Crystals of space group R3m that contain phosphorus: estimated Vickers hardness, maximum zone-centre phonon frequency without LO shift and elastic constant C33

The table lists estimated Vickers hardness, maximum zone-centre phonon frequency without LO shift and elastic constant C33 for 18 crystals of space group R3m that contain phosphorus. All values were calculated with PET-MAD-S 1.6 in UPET.

\begin{tabular}{lrrr}
\hline
crystal & estimated Vickers hardness (GPa) & max. phonon at Γ, no LO shift (cm⁻¹) & C33 (GPa) \\
\hline
GaIn4Sb2P3 & 3.84 & 323 & 110.68 \\
In5SbAsP3 & 3.93 & 326 & 108.23 \\
In5As2P3 & 4.13 & 329 & 112.57 \\
Ga4SbAs2P & 5.98 & 353 & 134.47 \\
GaIn6P7 & 4.77 & 361 & 126.87 \\
Ga5As2P3 & 6.89 & 374 & 151.12 \\
Ga7AsP6 & 7.27 & 383 & 159.27 \\
Al4SbAsP2 & 5.75 & 435 & 142.39 \\
Al5As4P & 6.20 & 441 & 142.25 \\
Al7As5P2 & 6.29 & 448 & 144.43 \\
Al3In4P7 & 5.49 & 456 & 141.06 \\
Al5SbAsP3 & 6.00 & 458 & 147.58 \\
Al4AsP3 & 6.85 & 466 & 156.68 \\
Al3In2AsP4 & 5.64 & 467 & 141.01 \\
Al2Ga2InP5 & 6.58 & 470 & 159.12 \\
In4As2PN & 4.30 & 516 & 139.34 \\
Al2PN & 10.22 & 676 & 293.69 \\
B4As2PN & 12.78 & 1002 & 451.76 \\
\hline
\end{tabular}

Sorting by maximum zone-centre phonon frequency without LO shift roughly sorts by elastic constant C33 too. The crystals with a higher maximum zone-centre phonon frequency without LO shift mostly show a higher elastic constant C33. In4As2PN goes against this trend. Its maximum zone-centre phonon frequency without LO shift is higher than that of Ga7AsP6, 516 cm⁻¹ against 383 cm⁻¹. Yet its elastic constant C33 is lower, 139.34 GPa against 159.27 GPa. A mean maximum zone-centre phonon frequency without LO shift of 731 cm⁻¹ holds for the 3 crystals that contain nitrogen. The remaining ones average 406 cm⁻¹.